Calculations with PBEsol in VASP gave the gap between filled and empty levels, change in volume per atom and substitution energy of 8 point defects in crystals that contain oxygen. The table shows the results.

```
crystal	crystal structure	defect	gap between filled and empty levels (eV)	change in volume (%)	substitution energy (eV)
MgZnCdO3	Cm	Br-doped, cell of 24 atoms	0.00	7.196	2.87
AlInCdO4	R3m	Si-doped, cell of 28 atoms	0.00	-0.020	1.16
ScBiO3	R3c	Zr-doped, cell of 30 atoms	0.00	0.894	1.34
WMoO6	Cmcm	V-doped, cell of 32 atoms	0.00	-0.783	1.62
Zr3SiO8	Cmmm	Nb-doped, cell of 24 atoms	0.31	-0.917	2.52
Cd2SnO4	Pbam	Ge-doped, cell of 28 atoms	0.47	-2.285	0.17
In2O3	Ia-3	Ga-doped, cell of 40 atoms	1.04	-1.599	-0.40
Ba2ZrHfO6	P4/mmm	Sr-doped, cell of 30 atoms	3.30	-0.595	0.29
```

There is an inverse trend between the substitution energy and the gap between filled and empty levels. Crystals with a higher substitution energy mostly show a smaller gap between filled and empty levels. Nb-doped Zr3SiO8 and Si-doped AlInCdO4 break the pattern. The substitution energy is 2.52 eV for Nb-doped Zr3SiO8 and 1.16 eV for Si-doped AlInCdO4. The gap between filled and empty levels is 0.31 eV for Nb-doped Zr3SiO8 and 0.00 eV for Si-doped AlInCdO4, so that of Nb-doped Zr3SiO8 is larger. All defects are neutral, and their energies refer to exchange of atoms with the pure elements.